Maximum atomic spin moments across a set of crystals that contain europium

For this report, 7 crystals that contain europium were studied. Their maximum atomic spin moments, as calculated with r2SCAN+rVV10 in VASP, are shown in the table. Before these calculations, the crystal structures were relaxed with PBEsol, which is another method. The column with the mean atomic mass follows from the formula alone and is not a calculated result.

```
crystal            max. spin moment of an atom (μB)  mean atomic mass (u)
EuAl4 (I4/mmm)                                6.502                  52.0
Eu2TeS (P4/mmm)                               6.526                 115.9
EuAgSb (P6_3/mmc)                             6.538                 127.2
EuAl2Si2 (P-3m1)                              6.445                  52.4
EuPbTeSe (R3m)                                6.555                 141.4
Eu2TeSe (P4/mmm)                              6.533                 127.6
EuPbS2 (R-3m)                                 6.515                 105.8
```

- When the crystals are compared, those with a larger maximum atomic spin moment usually also show a higher mean atomic mass, though there may be exceptions.
- An exception is EuAl4: its maximum atomic spin moment is larger than that of EuAl2Si2 (6.502 μB against 6.445 μB), yet its mean atomic mass is lower (52.0 u against 52.4 u).
- The mean maximum atomic spin moment is 6.538 μB for the 3 crystals that contain tellurium and 6.500 μB for the others.